## Defect formation energy and outward shift of the neighbours calculated for point defects in crystals that contain chlorine

We report here the defect formation energy and outward shift of the neighbours of 13 point defects in crystals that contain chlorine, as calculated at the PBE level in Quantum ESPRESSO.

| crystal | crystal structure | defect | defect formation energy (eV) | mean outward shift of neighbours (Å) |
|---|---|---|---|---|
| CsRbClF | P4mm | F vacancy, cell of 31 atoms | 5.6 | 1.2 |
| NaCl | rock salt | Cl vacancy, cell of 31 atoms | 4.6 | 0.0 |
| K3BrCl2 | P-6m2 | K vacancy (next to 3 Br and 3 Cl), cell of 23 atoms | 4.6 | 0.2 |
| CsSrCl3 | Cmcm | Cl vacancy (4-fold site), cell of 29 atoms | 4.5 | -0.1 |
| CsK3Cl4 | Pm-3m | Cl vacancy (next to 6 K), cell of 31 atoms | 4.4 | 0.1 |
| CsMgCl3 | P6_3/mmc | Cl vacancy, cell of 29 atoms | 4.3 | 0.0 |
| Cs2AgSbCl6 | Fm-3m | Cs vacancy, cell of 29 atoms | 4.0 | 0.1 |
| Li6ZnCl8 | Fm-3m | Zn-on-Li antisite, cell of 30 atoms | 3.8 | 0.1 |
| RbNiCl3 | P6_3/mmc | Ni vacancy, cell of 29 atoms | 1.8 | 0.2 |
| CdCl2 | – | Cl vacancy, sheet, cell of 35 atoms | 1.5 | 0.0 |
| CsClO4 | F-43m | O vacancy, cell of 23 atoms | 0.3 | -0.5 |
| Zr2Ge2PCl | P4mm | Cl-on-P antisite, cell of 24 atoms | -0.1 | 0.1 |
| CsScCl3 | P6_3/mmc | Sc vacancy, cell of 29 atoms | -0.7 | 0.2 |

Of the crystals considered, the F vacancy in CsRbClF has the highest defect formation energy, at 5.6 eV, whereas the Sc vacancy in CsScCl3, at -0.7 eV, has the lowest. No clear relationship between the outward shift of the neighbours and the defect formation energy is apparent in this table.

Defect energies refer to neutral defects and to atoms exchanged with the pure elements.